# Computed values for point defects in crystals that contain zirconium: maximum shift of a host atom, outward shift of the neighbours and defect formation energy

With SevenNet-0 in SevenNet 0.13.0, the maximum shift of a host atom, outward shift of the neighbours and defect formation energy were calculated for 6 point defects in crystals that contain zirconium. The results are listed in the table.

```json
[
  {"crystal": "ZrTi3O8", "crystal structure": "Cm", "defect": "Ti vacancy (site 2 of 3), cell of 35 atoms", "max. shift of a host atom (Å)": 0.72, "mean outward shift of neighbours (Å)": 0.25, "defect formation energy (eV)": 12.96},
  {"crystal": "Zr3GeO8", "crystal structure": "I-42m", "defect": "Zr vacancy (4-fold site), cell of 23 atoms", "max. shift of a host atom (Å)": 0.35, "mean outward shift of neighbours (Å)": 0.23, "defect formation energy (eV)": 15.79},
  {"crystal": "ZrHfAl4C5", "crystal structure": "R3m", "defect": "Hf-on-Al antisite (site 2 of 4), cell of 33 atoms", "max. shift of a host atom (Å)": 0.16, "mean outward shift of neighbours (Å)": 0.11, "defect formation energy (eV)": -0.69},
  {"crystal": "Ba2ZrSnO6", "crystal structure": "P4/mmm", "defect": "Ba vacancy, cell of 29 atoms", "max. shift of a host atom (Å)": 0.15, "mean outward shift of neighbours (Å)": 0.11, "defect formation energy (eV)": 8.01},
  {"crystal": "Zr3SiO8", "crystal structure": "Cmmm", "defect": "O vacancy (next to 3 Zr), cell of 23 atoms", "max. shift of a host atom (Å)": 0.06, "mean outward shift of neighbours (Å)": 0.02, "defect formation energy (eV)": 5.56},
  {"crystal": "Zr3HfCN3", "crystal structure": "Amm2", "defect": "N-on-C antisite, cell of 32 atoms", "max. shift of a host atom (Å)": 0.04, "mean outward shift of neighbours (Å)": 0.01, "defect formation energy (eV)": -1.37}
]
```

At the top of the range in maximum shift of a host atom stands the Ti vacancy in ZrTi3O8, with 0.72 Å. At the bottom stands the N-on-C antisite in Zr3HfCN3, with 0.04 Å. Crystals with a larger outward shift of the neighbours mostly have a larger maximum shift of a host atom as well. This is a tendency, not a strict rule. The defects are neutral. Their energies are given for atoms exchanged with the pure elements.